For 7 crystals of two elements, the maximum atomic spin moment and degree of spin polarisation near the Fermi level given below were calculated at the r2SCAN level using the unnamed code. All calculations start from geometries previously relaxed with PBE. Mean atomic mass is included as a quantity fixed by the formula, independent of the calculations.

```
crystal  structure  max. spin moment of an atom (μB)  degree of spin polarisation (%)  mean atomic mass (u)
Cd4Co3        C2/m                              1.82                              9.6                 89.49
FeCo     CsCl type                              3.11                             12.2                 57.39
Ni5Pt         C2/m                              0.90                             65.3                 81.42
Fe4Ni         C2/m                              2.88                             70.6                 56.41
FeO      rock salt                              3.53                             99.4                 35.92
Ni2O3         R-3c                              0.96                            100.0                 33.08
MoO2      P4_2/mnm                              1.19                            100.0                 42.65
```

Of all entries, the maximum atomic spin moment is largest for FeO, at 3.53 μB, and smallest for Ni5Pt, at 0.90 μB. Within this set, the maximum atomic spin moment shows no consistent dependence on the degree of spin polarisation near the Fermi level. Averaged over the 3 crystals that contain iron, the maximum atomic spin moment is 3.17 μB. For the remaining crystals the mean is 1.22 μB. FeO and Ni2O3 have nearly the same degree of spin polarisation near the Fermi level (99.4 % and 100.0 %) but clearly different values of maximum atomic spin moment (3.53 μB and 0.96 μB).